The following table holds calculated values. It gives the formation energy, minimum direct gap and volume per atom for 14 crystals that contain indium. The calculations used r2SCAN in VASP.

```
crystal               formation energy (eV/atom)  minimum direct gap (eV)  volume per atom (Å³)
In4SbAsP2 (P-42m)                        −0.3050                     0.17                  28.6
In6Se7 (P2_1/m)                          −0.6405                     0.18                  26.4
GaIn5N6 (P3m1)                           −0.1758                     0.19                  14.9
InB3P4 (P-4m2)                           −0.1793                     0.19                  14.5
AlIn2BP4 (Cm)                            −0.2193                     0.47                  20.4
CsInSe (Cmcm)                            −0.5922                     0.53                  39.3
Ba2In2O5 (Ima2)                          −2.3541                     1.39                  17.1
YScIn2N4 (Cm)                            −1.0064                     1.72                  12.9
In2B3N5 (Imm2)                           −0.3483                     1.78                   9.0
InAlN2 (I-42d)                           −0.8749                     1.84                  12.7
Ba2VInO6 (Fm-3m)                         −2.7410                     2.06                  13.4
Al5InN6 (Cm)                             −1.3760                     3.19                  11.2
Na2InH4ClO4 (P4/nmm)                     −1.4716                     4.11                  13.0
InF3 (ReO3 type)                         −2.7851                     5.36                  17.8
```

The largest minimum direct gap belongs to InF3. The smallest minimum direct gap belongs to In4SbAsP2. As a rule, a higher formation energy goes with a smaller minimum direct gap in this table. AlIn2BP4 and In6Se7 go against this tendency. The formation energy of AlIn2BP4 is higher, at −0.2193 eV/atom against −0.6405 eV/atom. Yet its minimum direct gap is larger, at 0.47 eV against 0.18 eV.